**Crystals of three elements: mean nearest-neighbour distance and formation energy**

Below are the mean nearest-neighbour distance and formation energy of 11 crystals of three elements. All values were calculated with PBE using the unnamed plane-wave code.

\begin{tabular}{lrrr}
\hline
crystal & structure & mean nearest-neighbour distance (Å) & formation energy (eV/atom) \\
\hline
GaCd3C & Pm-3m & 2.524 & 0.7273 \\
Ga3InO6 & R-3 & 1.980 & -1.6969 \\
VMoO5 & Amm2 & 1.868 & -2.0388 \\
AlWN2 & P3m1 & 2.069 & -0.3609 \\
PbGeO3 & R32 & 2.060 & -1.1499 \\
Cd3Se2S & Immm & 2.794 & -0.4905 \\
ScGa3O6 & R-3 & 1.969 & -2.1967 \\
ErVO4 & I4\_1/amd & 1.818 & -2.8743 \\
SiGe5Pb4 & Imm2 & 2.653 & 0.2510 \\
In5AsP4 & Imm2 & 2.589 & -0.2394 \\
HfGeO4 & P2\_1/c & 1.945 & -2.4404 \\
\hline
\end{tabular}

Of all entries, GaCd3C has the highest formation energy, at 0.7273 eV/atom, and ErVO4 the lowest, at -2.8743 eV/atom. Crystals with a larger mean nearest-neighbour distance mostly have a higher formation energy as well.

Cd3Se2S and GaCd3C go against this tendency. The mean nearest-neighbour distance of Cd3Se2S is larger (2.794 Å against 2.524 Å), but its formation energy is lower (-0.4905 eV/atom against 0.7273 eV/atom). Of the crystals in the table, 6 contain oxygen. Their mean formation energy is -2.0662 eV/atom, while the remaining ones average -0.0225 eV/atom.